# Point defects in crystals that contain silicon and their maximum shift of a host atom, defect formation energy, outward shift of the neighbours and maximum gap near the Fermi level

The table lists the maximum shift of a host atom, defect formation energy, outward shift of the neighbours and maximum gap near the Fermi level of 9 point defects in crystals that contain silicon, as calculated with r2SCAN in the unnamed plane-wave code.

```
crystal    crystal structure                                                                                      defect  max. shift of a host atom (Å)  defect formation energy (eV)  mean outward shift of neighbours (Å)  max. gap near the Fermi level (eV)
Si3GeO8                 Cmmm                                                         Si-on-Ge antisite, cell of 48 atoms                           0.08                        -3.249                                 -0.07                                5.00
TiSi2O6                 C222                                                         Si-on-Ti antisite, cell of 36 atoms                           0.26                         0.850                                 -0.17                                4.52
Si5GeC4                  I-4                                           Ge-on-Si antisite (4-fold site), cell of 40 atoms                           0.08                         1.101                                  0.08                                1.19
K2BaSi4                 Ima2                                                 Ba vacancy (16-fold site), cell of 27 atoms                           0.96                         3.247                                  0.00                                0.83
Si3SnC4                 P3m1  Si-on-C antisite (site 3 of 4), −1.5% biaxial strain in the (0001) plane, cell of 32 atoms                           0.28                         4.389                                  0.21                                0.56
SiC                   P6_3mc                                                  Si vacancy (site 1 of 2), cell of 31 atoms                           0.24                         6.566                                  0.22                                0.73
LaTaSi2O8              I-4m2                                                  Si vacancy (site 2 of 2), cell of 47 atoms                           0.47                         8.951                                 -0.17                                2.59
Ge2SiN4                   Pm                                                  Ge vacancy (site 1 of 4), cell of 41 atoms                           0.28                         9.166                                  0.02                                2.12
SnSiO4               P-42_1m                                                                Si vacancy, cell of 23 atoms                           0.18                        14.576                                  0.12                                2.37
```

In most cases, the outward shift of the neighbours is smaller where the maximum gap near the Fermi level is larger. One departure is seen for the Si vacancy in SnSiO4, whose maximum gap near the Fermi level of 2.37 eV is larger than the 0.83 eV of the Ba vacancy in K2BaSi4, while its outward shift of the neighbours of 0.12 Å is larger than the 0.00 Å of the Ba vacancy in K2BaSi4. All defects are taken as neutral. Their energies are given for atoms exchanged with the pure elements.